Calculations with evGW0@PBEsol in VASP 6.6.1 give the minimum direct gaps of the 9 crystals of four elements collected in the table. The crystal structures had been relaxed beforehand with another method, PBEsol. The column for mean atomic mass is included for comparison. It is fixed by the formula rather than obtained from the calculations.

\begin{tabular}{lrrr}
\hline
crystal & structure & minimum direct gap (eV) & mean atomic mass (u) \\
\hline
Li3AlGa2O6 & P-31m & 7.316 & 24 \\
ZrWMoO8 & Cm & 4.996 & 45 \\
CaMg2Hg3O6 & C2/m & 3.781 & 66 \\
Mg2CdHg3O6 & C2/m & 3.247 & 72 \\
Mg2ZnHg3O6 & C2/m & 3.227 & 68 \\
Li2In2Te3S & C2 & 2.513 & 82 \\
AlGa2Ag3O6 & C2/m & 2.424 & 49 \\
AlGa2Au3O6 & C2/m & 1.560 & 71 \\
In2Ag2Te3S & C2 & 0.764 & 108 \\
\hline
\end{tabular}

Of all the crystals listed, Li3AlGa2O6 has the largest minimum direct gap (7.316 eV) and In2Ag2Te3S the smallest (0.764 eV). On the whole, the minimum direct gap is smaller where the mean atomic mass is higher, though the tendency is not without exceptions. Compare Mg2CdHg3O6 with AlGa2Ag3O6. The mean atomic mass of Mg2CdHg3O6 is 72 u, that of AlGa2Ag3O6 49 u, and yet the minimum direct gap of Mg2CdHg3O6 (3.247 eV) is larger than that of AlGa2Ag3O6 (2.424 eV).